Crystals with the fluorite structure: elastic constant C44, Poisson's ratio, Young's modulus and lattice parameter a

We calculated elastic constant C44, Poisson's ratio, Young's modulus and lattice parameter a for 6 crystals with the fluorite structure with HSE06, running the unnamed code. The values follow.

```
crystal,C44 (GPa),Poisson's ratio,Young's modulus (GPa),a (Å)
RhSn2,32.18,0.37,94,6.32
SnO2,14.11,0.37,182,5.05
PdSn2,23.43,0.38,66,6.46
CoGe2,25.47,0.41,80,5.57
CoSi2,92.19,0.34,192,5.30
CeO2,55.95,0.32,220,5.39
```

At the ends of the lattice parameter a range stand SnO2, with 5.05 Å, and PdSn2, with 6.46 Å. Crystals with a larger lattice parameter a mostly have a lower Young's modulus. The tendency fails for CeO2 and SnO2: lattice parameter a 5.39 Å against 5.05 Å, Young's modulus 220 GPa against 182 GPa. The crystal with the larger lattice parameter a, CeO2, has the higher Young's modulus.